Crystals of space group P3m1 that contain sulfur and their calculated volume per atom, minimum direct gap and density

For 13 crystals of space group P3m1 that contain sulfur, the volume per atom, minimum direct gap and density listed here were obtained from calculations with PBE+D3(BJ), carried out in GPAW 26.7.0.

\begin{tabular}{lrrr}
\hline
crystal & volume per atom (Å³) & minimum direct gap (eV) & density (g/cm³) \\
\hline
Mo4TeSe3S4 & 18.896 & 0.4 & 6.419 \\
Cd3SeS2 & 26.070 & 0.7 & 5.099 \\
ZrSn3Se4S4 & 23.765 & 0.8 & 5.191 \\
SiSnSe3S & 22.435 & 1.0 & 5.129 \\
ZrSn4Se2S8 & 22.877 & 1.0 & 4.745 \\
Hf5Se8S2 & 23.671 & 1.2 & 7.428 \\
PtSn2Se2S4 & 21.669 & 1.2 & 6.119 \\
ScGaS3 & 21.047 & 1.3 & 3.327 \\
MgCdSeS & 25.265 & 1.3 & 4.071 \\
Al8Te2Se5S & 25.585 & 1.3 & 3.643 \\
Ga4SeS3 & 22.458 & 1.3 & 4.196 \\
SiSeS & 19.324 & 1.4 & 3.985 \\
Zn2SeS & 21.003 & 1.5 & 4.779 \\
\hline
\end{tabular}

The values of volume per atom lie between 18.896 Å³, found for Mo4TeSe3S4, and 26.070 Å³, found for Cd3SeS2. Within this set of crystals, the volume per atom shows no evident dependence on the minimum direct gap.